# Films with (110) faces: band gap and electron affinity

Below are band gap and electron affinity of 6 films with (110) faces. The values come from PBE calculations run in VASP.

\begin{tabular}{lrrrr}
\hline
crystal & crystal structure & film & band gap (eV) & electron affinity (eV) \\
\hline
Cd5Te3Se2(110) & – & 12 Å, Se at the surface & 0.981 & 4.429 \\
SiGe(110) & zinc blende & 11.9 Å, H-capped & 1.030 & 3.484 \\
KNaCl2(110) & – & 8 Å, K at the surface & 4.348 & 1.235 \\
ZrSiO4(110) & I4\_1/amd & 9.4 Å & 4.190 & 3.600 \\
SiC(110) & zinc blende & 12.3 Å, H-capped & 1.821 & 3.248 \\
Si(110) & diamond & 13.6 Å, H-capped & 0.934 & 3.748 \\
\hline
\end{tabular}

- KNaCl2(110) has the largest band gap, 4.348 eV. Si(110) has the smallest, 0.934 eV.
- In most pairs of crystals, the one with the larger band gap has the smaller electron affinity.
- Cd5Te3Se2(110) and Si(110) go against this tendency. Cd5Te3Se2(110) has the larger band gap (0.981 eV against 0.934 eV), yet its electron affinity is larger: 4.429 eV against 3.748 eV.